Here are 18 crystals that contain oxygen. We calculated their minimum direct gaps with RPBE, using PySCF 2.15.1. One thing to know: the crystal structures came from an earlier relaxation with PBE. Everything is calculated except the mean atomic mass. That one you read off the formula.

```json
[
  {"crystal": "Sr2PtTeO6", "structure": "I4/m", "minimum direct gap (eV)": 0.26, "mean atomic mass (u)": 59.39},
  {"crystal": "HfGeO4", "structure": "P-4m2", "minimum direct gap (eV)": 0.93, "mean atomic mass (u)": 52.52},
  {"crystal": "LiNbO2", "structure": "P6_3/mmc", "minimum direct gap (eV)": 1.66, "mean atomic mass (u)": 32.96},
  {"crystal": "PbTiO3", "structure": "cubic perovskite", "minimum direct gap (eV)": 1.73, "mean atomic mass (u)": 60.61},
  {"crystal": "HfSnO4", "structure": "P-4m2", "minimum direct gap (eV)": 1.82, "mean atomic mass (u)": 60.20},
  {"crystal": "Ba2ZrTiO6", "structure": "Fm-3m", "minimum direct gap (eV)": 2.27, "mean atomic mass (u)": 50.97},
  {"crystal": "HfTiO4", "structure": "P-4m2", "minimum direct gap (eV)": 2.34, "mean atomic mass (u)": 48.39},
  {"crystal": "HfPbO3", "structure": "cubic perovskite", "minimum direct gap (eV)": 2.44, "mean atomic mass (u)": 86.74},
  {"crystal": "KNbO3", "structure": "P4mm", "minimum direct gap (eV)": 2.46, "mean atomic mass (u)": 36.00},
  {"crystal": "ScTaPb2O6", "structure": "Fm-3m", "minimum direct gap (eV)": 2.60, "mean atomic mass (u)": 73.63},
  {"crystal": "LaYAl2O6", "structure": "P4/mmm", "minimum direct gap (eV)": 3.27, "mean atomic mass (u)": 37.78},
  {"crystal": "LuYAl2O6", "structure": "P4/mmm", "minimum direct gap (eV)": 3.30, "mean atomic mass (u)": 41.38},
  {"crystal": "BaCaZr2O6", "structure": "Amm2", "minimum direct gap (eV)": 3.76, "mean atomic mass (u)": 45.59},
  {"crystal": "LaScAl2O6", "structure": "R32", "minimum direct gap (eV)": 3.81, "mean atomic mass (u)": 33.38},
  {"crystal": "HfO2", "structure": "fluorite", "minimum direct gap (eV)": 4.06, "mean atomic mass (u)": 70.16},
  {"crystal": "LaYAl2O6", "structure": "R32", "minimum direct gap (eV)": 4.76, "mean atomic mass (u)": 37.78},
  {"crystal": "HfO2", "structure": "P4_2/nmc", "minimum direct gap (eV)": 4.95, "mean atomic mass (u)": 70.16},
  {"crystal": "LaLuAl2O6", "structure": "R32", "minimum direct gap (eV)": 5.13, "mean atomic mass (u)": 46.38}
]
```

For the minimum direct gap, the two ends are LaLuAl2O6 at 5.13 eV and Sr2PtTeO6 at 0.26 eV. Sort by the mean atomic mass and look at the minimum direct gap. It jumps around. No clear relation.

Average the minimum direct gap over the 4 crystals that contain lanthanum. You get 4.24 eV. Over the rest, 2.47 eV. The mean atomic mass of LiNbO2 is 32.96 u. For LaScAl2O6 it's 33.38 u. Almost the same. But the minimum direct gap is 1.66 eV for one and 3.81 eV for the other.